### Transverse speed of sound and shear modulus of crystals of space group Pmm2 that contain palladium

We calculate the transverse speed of sound and shear modulus of 13 crystals of space group Pmm2 that contain palladium with SevenNet-l3i5 in SevenNet, and the following table reports the results.

| crystal | transverse speed of sound (km/s) | shear modulus (GPa) |
|---|---|---|
| MnCoCu3Pd3 | 2.2 | 43.95 |
| Cu5PdSn2 | 1.5 | 20.61 |
| Cu3Pd3Sn2 | 1.5 | 23.72 |
| Co6NiPd | 2.8 | 74.13 |
| MnCoNi3Pd3 | 2.7 | 69.07 |
| ZnCoPdPt | 1.8 | 38.31 |
| CoNiCuPd | 2.5 | 59.69 |
| MnFe2Ni5Pd4 | 2.7 | 72.36 |
| Co2Ni2CuPd3 | 2.4 | 59.12 |
| MnFe2Co5Pd4 | 2.5 | 59.99 |
| MnCoPd3Pt3 | 2.3 | 74.75 |
| Au3Pd3Sn2 | 1.0 | 13.51 |
| Ag3Pd3Sn2 | 1.5 | 24.13 |

MnCoPd3Pt3 shows the highest shear modulus in the table (74.75 GPa), while Au3Pd3Sn2 shows the lowest (13.51 GPa). As a rule, though not without exception, the crystals with the higher shear modulus also show the higher transverse speed of sound.

Compare MnCoPd3Pt3 with MnCoNi3Pd3. The shear modulus of MnCoPd3Pt3 is higher (74.75 GPa against 69.07 GPa), while its transverse speed of sound is lower (2.3 km/s against 2.7 km/s). The series Cu3Pd3Sn2 23.72 GPa, Ag3Pd3Sn2 24.13 GPa, Au3Pd3Sn2 13.51 GPa changes only one element, moving down its group, but the shear modulus follows no single direction.

Such calculations do not establish that all of these crystals can be made, and some of them have so far appeared only on paper.